Results on densities for crystals that contain caesium

For 9 crystals that contain caesium, the densities have been calculated with MACE-MPA-0, using MACE. The results are collected in the table below. The column for mean atomic mass requires no calculation, since it is determined by the formula.

| crystal | structure | mean atomic mass (u) | density (g/cm³) |
|---|---|---|---|
| CsCuCl2 | P4/nmm | 66.84 | 3.9 |
| CsAg3S2 | C2/m | 86.77 | 5.7 |
| Cs2SiAs2 | Ibam | 88.75 | 4.1 |
| CsRbCa2Y2Te6 | C2/m | 103.50 | 4.2 |
| CsNiI3 | P6_3/mmc | 114.46 | 4.7 |
| CsPbBr3 | Pnma | 115.96 | 4.7 |
| Cs2TeI6 | Fm-3m | 128.31 | 4.3 |
| CsBaI3 | Pnma | 130.19 | 4.1 |
| Cs2Te | Pnma | 131.14 | 4.1 |

At the upper end of the range, CsAg3S2 reaches a density of 5.7 g/cm³. At the lower end stands CsCuCl2, with 3.9 g/cm³. No clear relation between density and mean atomic mass is apparent in this table.